Films with (11-20) faces: calculated electron affinity and band gap

The following table summarises the electron affinity and band gap of 8 films with (11-20) faces, each calculated with HSEsol as implemented in VASP. The geometries entering these calculations come from a prior relaxation with LDA.

```
crystal	crystal structure	film	electron affinity (eV)	band gap (eV)
AlIn2Sb3(11-20)	P3m1	6.7 Å	4.61	0.53
BP(11-20)	wurtzite	6.3 Å	4.05	2.11
Al2InSb3(11-20)	P3m1	8.8 Å	3.98	1.27
CdHgSeS(11-20)	R3m	4.2 Å	3.68	2.45
Hg2TeSe(11-20)	P3m1	4.4 Å	3.48	2.27
MgSnSeS(11-20)	R3m	3.9 Å	2.72	2.99
ScAlN2(11-20)	R3m	9.7 Å	1.84	3.10
NaYF4(11-20)	–	8 Å, Y at the surface	1.07	7.95
```

The largest band gap in the table belongs to NaYF4(11-20), with 7.95 eV, and the smallest band gap to AlIn2Sb3(11-20), with 0.53 eV. In most cases, a larger electron affinity goes together with a smaller band gap. BP(11-20) is an exception to this trend: its electron affinity is larger than that of Al2InSb3(11-20) (4.05 eV against 3.98 eV), yet its band gap is larger (2.11 eV against 1.27 eV). The mean band gap is 1.63 eV for the 3 crystals that contain aluminium and 3.55 eV for all other entries.